For 8 crystals that contain aluminium, the mean nearest-neighbour distance, band gap and density were computed with revTPSS using VASP, and the results are given in the table. As a quantity determined by the formula, the mean atomic mass is not among the calculated results.

| crystal | structure | mean atomic mass (u) | mean nearest-neighbour distance (Å) | band gap (eV) | density (g/cm³) |
|---|---|---|---|---|---|
| Ti4Nb3Al9 | P4/mmm | 44.6 | 2.8053 | 0.0 | 4.61 |
| AlGaPN | P-6m2 | 35.4 | 2.1368 | 0.0 | 3.84 |
| TaAl6Cu2Mo2 | Cm | 60.2 | 2.6040 | 0.0 | 6.83 |
| Sc2AlN3 | P-3m1 | 26.5 | 2.1703 | 0.4 | 4.20 |
| GaAlAs2 | Pmn2_1 | 61.6 | 2.4563 | 1.4 | 4.47 |
| AlAgSe2 | I-42d | 73.2 | 2.4655 | 1.4 | 4.95 |
| Al2O3 | R3m | 20.4 | 1.8725 | 4.1 | 3.69 |
| AlGaF6 | R-3 | 26.3 | 1.8275 | 6.4 | 3.86 |

Across the table, the mean nearest-neighbour distance is usually larger where the density is higher. Against this tendency, the mean nearest-neighbour distance of TaAl6Cu2Mo2 is smaller than that of Ti4Nb3Al9, 2.6040 Å as opposed to 2.8053 Å, even though TaAl6Cu2Mo2 has the higher density of the two (6.83 g/cm³ as opposed to 4.61 g/cm³). Among these crystals, Ti4Nb3Al9 shows the largest mean nearest-neighbour distance (2.8053 Å), while AlGaF6 shows the smallest (1.8275 Å).